Mean nearest-neighbour distance and formation energy of crystals that contain germanium

For 15 crystals that contain germanium, the table gives the mean nearest-neighbour distance and formation energy as calculated with PBEsol in VASP. The mean atomic mass is fixed by the formula and needs no calculation.

| crystal | structure | mean atomic mass (u) | mean nearest-neighbour distance (Å) | formation energy (eV/atom) |
|---|---|---|---|---|
| GeSiC2 | Cm | 31.2 | 1.90 | 0.047 |
| Si3Ge2 | Imm2 | 45.9 | 2.37 | 0.011 |
| GeFe2O4 | spinel | 35.5 | 1.87 | -1.331 |
| Cu3Ge | P-6m2 | 65.8 | 2.54 | 0.128 |
| HfTiSi2Ge2 | P2 | 71.3 | 2.59 | -0.556 |
| Ga3Ge2 | P4/mbm | 70.9 | 2.72 | 0.148 |
| Pt4Si3Ge | Cm | 117.2 | 2.43 | -0.675 |
| Ba3Ge2B6O16 | P-1 | 32.5 | 1.60 | -2.583 |
| CuAgGeS3 | Cm | 56.7 | 2.27 | -0.291 |
| Ti3GeO8 | R3m | 28.7 | 1.78 | -2.706 |
| EuGe2 | CdI2 type | 99.1 | 2.70 | -0.622 |
| ZrGeSb | P4/nmm | 95.2 | 2.83 | -0.681 |
| Cu3Ge | Cu3Au type | 65.8 | 2.59 | -0.023 |
| Si5Ge3C2 | I-4m2 | 38.2 | 2.16 | 0.244 |
| LaFePdGe2 | F222 | 89.3 | 2.61 | -0.673 |

Of all crystals listed, ZrGeSb shows the largest mean nearest-neighbour distance, at 2.83 Å, while Ba3Ge2B6O16 shows the smallest, at 1.60 Å. A larger mean nearest-neighbour distance largely goes together with a higher mean atomic mass, though not for every pair of crystals. Ga3Ge2 departs from this trend: its mean nearest-neighbour distance is larger than that of Pt4Si3Ge (2.72 Å against 2.43 Å), yet its mean atomic mass is lower (70.9 u against 117.2 u).